Computed volume per atom and density of crystals of the WC type

For 6 crystals of the WC type, we calculated the volume per atom and density with PBEsol+D3(BJ)+ATM, using GPAW 26.7.0. The results are given below. Unlike the other columns, the mean atomic mass is derived from the formula rather than calculated.

```
crystal  mean atomic mass (u)  volume per atom (Å³)  density (g/cm³)
TiAu                   122.42                  16.1            12.63
TaN                     97.48                  10.5            15.46
WC                      97.93                  10.1            16.04
TiO                     31.93                   9.3             5.72
PtMo                   145.52                  14.7            16.49
TiAl                    37.42                  15.6             3.98
```

Values of the density lie between 3.98 g/cm³, for TiAl, and 16.49 g/cm³, for PtMo. The density mostly increases together with the mean atomic mass. Compared with TaN, TiAu has a higher mean atomic mass (122.42 u against 97.48 u) but a lower density (12.63 g/cm³ against 15.46 g/cm³), contrary to the trend. Although the atoms of TiAu are heavier on average, its volume per atom of 16.1 Å³, compared with 10.5 Å³ for TaN, gives it the lower density. For the 3 crystals that contain titanium, the mean density is 7.44 g/cm³. The remaining crystals average 16.00 g/cm³.